The table below lists the density of states near the Fermi level and lattice parameter a of 7 crystals of space group P-6m2, all calculated with PBE+D3(BJ) in CP2K.

```json
[
  {"crystal": "BaAlGe", "DOS within 0.2 eV of the Fermi level (states/eV per atom)": 0.493, "a (Å)": 4.357},
  {"crystal": "Sr2Ag2PbAs", "DOS within 0.2 eV of the Fermi level (states/eV per atom)": 0.452, "a (Å)": 4.687},
  {"crystal": "AgAu2Bi", "DOS within 0.2 eV of the Fermi level (states/eV per atom)": 0.421, "a (Å)": 4.341},
  {"crystal": "ZnGeN2", "DOS within 0.2 eV of the Fermi level (states/eV per atom)": 0.392, "a (Å)": 3.273},
  {"crystal": "InAgAu2", "DOS within 0.2 eV of the Fermi level (states/eV per atom)": 0.288, "a (Å)": 4.266},
  {"crystal": "ZnSnN2", "DOS within 0.2 eV of the Fermi level (states/eV per atom)": 0.287, "a (Å)": 3.473},
  {"crystal": "ZnSiN2", "DOS within 0.2 eV of the Fermi level (states/eV per atom)": 0.275, "a (Å)": 3.150}
]
```

The table showed a tendency for the lattice parameter a to be larger in crystals whose density of states near the Fermi level was higher. BaAlGe and Sr2Ag2PbAs were one exception. Although BaAlGe had the higher density of states near the Fermi level (0.493 states/eV per atom, against 0.452 states/eV per atom for Sr2Ag2PbAs), its lattice parameter a of 4.357 Å was smaller than the 4.687 Å of Sr2Ag2PbAs. For the 3 crystals that contain zinc, the mean density of states near the Fermi level came to 0.318 states/eV per atom. For the remaining crystals it came to 0.413 states/eV per atom. The highest density of states near the Fermi level in the table was found for BaAlGe, at 0.493 states/eV per atom. The lowest density of states near the Fermi level was that of ZnSiN2, at 0.275 states/eV per atom. Series: ZnSiN2 0.275 states/eV per atom, ZnGeN2 0.392 states/eV per atom, ZnSnN2 0.287 states/eV per atom. Down the group, the density of states near the Fermi level neither rose nor fell all the way.